The table lists the volume per atom and formation energy of 9 crystals that contain tellurium, calculated at the optB88-vdW level with CP2K.

<table>
<tr><th>crystal</th><th>structure</th><th>volume per atom (Å³)</th><th>formation energy (eV/atom)</th></tr>
<tr><td>Nb4TeSe4S3</td><td>P3m1</td><td>22.6</td><td>-0.95</td></tr>
<tr><td>Ti3Te5Se</td><td>R3</td><td>27.6</td><td>-0.88</td></tr>
<tr><td>TiNbTe2Se2</td><td>Pm</td><td>26.0</td><td>-0.78</td></tr>
<tr><td>Nb2W2TeSe7</td><td>Pm</td><td>23.0</td><td>-0.64</td></tr>
<tr><td>Zn5Hg2Te6Se</td><td>Imm2</td><td>30.9</td><td>-0.45</td></tr>
<tr><td>Pt2TeSe2S</td><td>P3m1</td><td>22.4</td><td>-0.35</td></tr>
<tr><td>NbBiTe4</td><td>Imma</td><td>35.2</td><td>-0.21</td></tr>
<tr><td>ReMoTe4</td><td>Cm</td><td>27.3</td><td>0.05</td></tr>
<tr><td>Re2TeSe3</td><td>P3m1</td><td>22.7</td><td>0.06</td></tr>
</table>

No consistent trend connects the volume per atom with the formation energy in the present data.